For 6 crystals of three elements, we calculated the mean nearest-neighbour distance and effective hole mass with PBEsol, using the unnamed plane-wave code. The results are collected in the table below.

```
crystal           mean nearest-neighbour distance (Å)  hole mass (mₑ)
Si3Ge5Sn2 (C2)                                  2.447            0.08
GaBP2 (Ima2)                                    2.077            0.27
In4TeS3 (Pm)                                    2.573            0.38
Al2InN3 (P6_3mc)                                1.924            0.73
TiMn3O6 (R3)                                    1.917            1.11
ZrSiC2 (Cm)                                     1.958            1.55
```

Among these crystals, In4TeS3 has the largest mean nearest-neighbour distance, 2.573 Å, and TiMn3O6 the smallest, 1.917 Å. The effective hole mass and the mean nearest-neighbour distance broadly move in opposite directions: a larger effective hole mass usually goes with a smaller mean nearest-neighbour distance. In4TeS3 runs against this trend. Its effective hole mass is larger than that of Si3Ge5Sn2 (0.38 mₑ against 0.08 mₑ), yet its mean nearest-neighbour distance is larger (2.573 Å against 2.447 Å).